Calculated density, formation energy and volume per atom of crystals of space group I4/mcm

Calculations with PET-OMat-S in UPET gave the density, formation energy and volume per atom of the 7 crystals of space group I4/mcm in this table. Unlike the other columns, the mean atomic mass comes from the formula, not from the calculations.

| crystal | density (g/cm³) | formation energy (eV/atom) | volume per atom (Å³) | mean atomic mass (u) |
|---|---|---|---|---|
| Co2Ag | 8.5 | 0.759 | 14.63 | 75.25 |
| Ta5Si3 | 12.8 | -0.609 | 16.03 | 123.63 |
| InSe | 5.6 | -0.459 | 28.92 | 96.90 |
| InS | 4.6 | -0.452 | 26.33 | 73.44 |
| Pd2B | 10.3 | -0.090 | 11.98 | 74.55 |
| Ta2Ni | 14.9 | -0.238 | 15.62 | 140.20 |
| InTe | 6.0 | -0.309 | 33.79 | 121.21 |

The density ranges from 4.6 g/cm³ for InS to 14.9 g/cm³ for Ta2Ni. Where the mean atomic mass is higher, the density tends to be higher as well.

InSe and Pd2B go against it. Although the mean atomic mass of InSe (96.90 u) is higher than that of Pd2B (74.55 u), its density (5.6 g/cm³) is lower than the 10.3 g/cm³ of Pd2B. Density is mean atomic mass over volume per atom. The atoms of InSe are heavier than those of Pd2B, but its volume per atom, 28.92 Å³ against 11.98 Å³, is larger by more, so InSe is the less dense. The mean density is 5.4 g/cm³ among the 3 crystals that contain indium and 11.6 g/cm³ among the rest.